For 16 crystals that contain iron, the Poisson's ratio, Young's modulus, Debye temperature and mean nearest-neighbour distance below were calculated with EAM using LAMMPS 22 Jul 2025.

```
crystal	structure	Poisson's ratio	Young's modulus (GPa)	elastic Debye temperature (K)	mean nearest-neighbour distance (Å)
FeMo3	R-3m	0.2823	271.35	447.05	2.6708
Fe3Co2	I4/mmm	0.3288	188.83	433.71	2.4543
FeCo3Pt4	P-4m2	0.3696	174.53	282.82	2.5697
Fe3Pt5	Pm	0.3700	170.65	265.14	2.5782
Fe2Co3Cu2Pt7	P4mm	0.3735	164.36	273.50	2.6085
FeNi4Pd2Pt	P4mm	0.3524	153.85	318.80	2.5086
FeCo6Pt	P4/mmm	0.3689	137.41	319.41	2.5069
Fe2Co3Ag3	P4mm	0.3414	131.66	321.53	2.5492
FeCo2Pt	Pmmm	0.3780	131.10	282.64	2.4946
Fe2CoNi	I4/mmm	0.3538	122.80	346.62	2.5141
Fe7Ni3Pt4	Pm	0.3851	117.83	262.38	2.5090
Fe4Co2NiPt	C2/m	0.3790	114.08	292.28	2.5022
Fe2CoPt	Pmmm	0.3899	112.14	262.21	2.5080
FeNiAu2	P4/mmm	0.3757	110.38	227.67	2.6871
FeCu3	Cu3Au type	0.3590	110.00	318.64	2.5646
Fe2CoAg	Pmmm	0.3561	108.20	302.61	2.5511
```

Where the Poisson's ratio is higher, the Debye temperature is mostly lower. Fe4Co2NiPt is an exception: its Poisson's ratio is higher than that of Fe3Pt5 (0.3790 against 0.3700), yet its Debye temperature is higher (292.28 K against 265.14 K).